Crystals that contain selenium: calculated transverse speed of sound, maximum zone-centre phonon frequency without LO shift, Young's modulus and bulk modulus

We calculated the transverse speed of sound, maximum zone-centre phonon frequency without LO shift, Young's modulus and bulk modulus of 16 crystals that contain selenium with SevenNet-l3i5 in SevenNet 0.13.0. The results are collected in the table.

```
crystal      structure  transverse speed of sound (km/s)  max. phonon at Γ, no LO shift (cm⁻¹)  Young's modulus (GPa)  bulk modulus (GPa)
LiBSe2            P3m1                              1.80                                 716.6                     36               48.48
NaLiSe2       P6_3/mmc                              1.14                                 270.1                     12               22.00
ThCdSe3           Cmcm                              1.62                                 207.2                     52               66.03
Zn7Se5S2           R3m                              2.21                                 300.5                     62               62.01
Cd2Cu2SeS3          Cm                              1.56                                 287.6                     33               57.31
MgCd5Se3S3        P3m1                              1.83                                 285.0                     42               48.93
Na3CaBiSe4       P-43m                              1.36                                 231.2                     18               27.36
MgCd2Hg3Se6       P3m1                              1.49                                 258.6                     37               43.35
Zn5Te4Se         I-4m2                              1.93                                 190.8                     53               47.81
Zn2Hg2Se3S          Pm                              1.60                                 267.1                     44               50.19
Ga2CuAuSe4         I-4                              1.64                                 215.1                     45               56.78
ZnCd5SeS5           P2                              1.86                                 275.5                     44               54.19
Sr2PdSe3          Immm                              1.97                                 188.9                     52               45.46
Hg2SeS          P6_3mc                              1.32                                 236.0                     35               45.52
Zn3Cd2Se2S3        R3m                              1.98                                 306.8                     50               56.73
Hg4TeSeS2           Cm                              1.15                                 225.2                     27               39.57
```

- The Young's modulus and the transverse speed of sound tend to rise together: a higher Young's modulus usually comes with a higher transverse speed of sound.
- ThCdSe3 and ZnCd5SeS5 run against this tendency. The Young's modulus is 52 GPa for ThCdSe3 and 44 GPa for ZnCd5SeS5, but the transverse speed of sound of ThCdSe3, 1.62 km/s, is lower than that of ZnCd5SeS5, 1.86 km/s.
- The transverse speed of sound ranges from 1.14 km/s for NaLiSe2 to 2.21 km/s for Zn7Se5S2.